# Films that contain magnesium, with ionisation energy, minimum direct gap and electron affinity

Below are 17 films that contain magnesium, each with its ionisation energy, minimum direct gap and electron affinity as calculated with PBEsol in GPAW 26.7.0. The crystal structures were relaxed beforehand with PBE, a different method from the one used here.

| crystal | crystal structure | film | ionisation energy (eV) | minimum direct gap (eV) | electron affinity (eV) |
|---|---|---|---|---|---|
| LiMgP(10-10) | P-62m | 17.0 Å | 3.9 | 0.7 | 3.510 |
| MgGeP2(110) | I-42d | 8.2 Å | 5.4 | 1.0 | 4.430 |
| MgHfN2(110) | I-42d | 8.6 Å | 4.0 | 1.4 | 2.676 |
| MgCd2Te2Se(11-20) | P3m1 | 9.1 Å | 5.6 | 1.5 | 4.131 |
| MgSe(110) | rock salt | 3.9 Å | 5.5 | 1.7 | 3.798 |
| MgO(110) | rock salt | 7.5 Å | 4.7 | 1.8 | 2.893 |
| MgZn2Te3(11-20) | P3m1 | 8.9 Å | 5.5 | 1.9 | 3.579 |
| MgZnO2(11-20) | P3m1 | 8.2 Å | 5.8 | 2.0 | 3.837 |
| Mg3TeSeS(11-20) | P3m1 | 8.6 Å | 5.8 | 2.2 | 3.593 |
| MgTe(10-10) | wurtzite | 12.0 Å | 5.9 | 2.3 | 3.627 |
| MgCd3Te2Se2(11-20) | P3m1 | 4.5 Å | 5.8 | 2.5 | 3.306 |
| MgC2(001) | I4/mmm | 11.3 Å | 6.8 | 2.7 | 4.328 |
| MgV2O6(010) | C2/m | 6.9 Å | 7.5 | 2.8 | 4.811 |
| MgTaNbO6(100) | P4_2nm | 4.8 Å | 8.1 | 2.9 | 5.191 |
| MgS(001) | rock salt | 7.8 Å | 5.6 | 3.1 | 2.910 |
| MgBeO2(11-20) | P3m1 | 4.5 Å | 5.5 | 3.3 | 2.251 |
| MgSiO3(0001) | R-3 | 4.6 Å | 4.5 | 3.5 | 1.194 |

Crystals with a larger electron affinity mostly have a higher ionisation energy too. Compare MgGeP2(110) and MgCd3Te2Se2(11-20). The electron affinity of MgGeP2(110) is larger, 4.430 eV against 3.306 eV, but its ionisation energy is lower: 5.4 eV against 5.8 eV. The ionisation energy ranges from 3.9 eV for LiMgP(10-10) up to 8.1 eV for MgTaNbO6(100).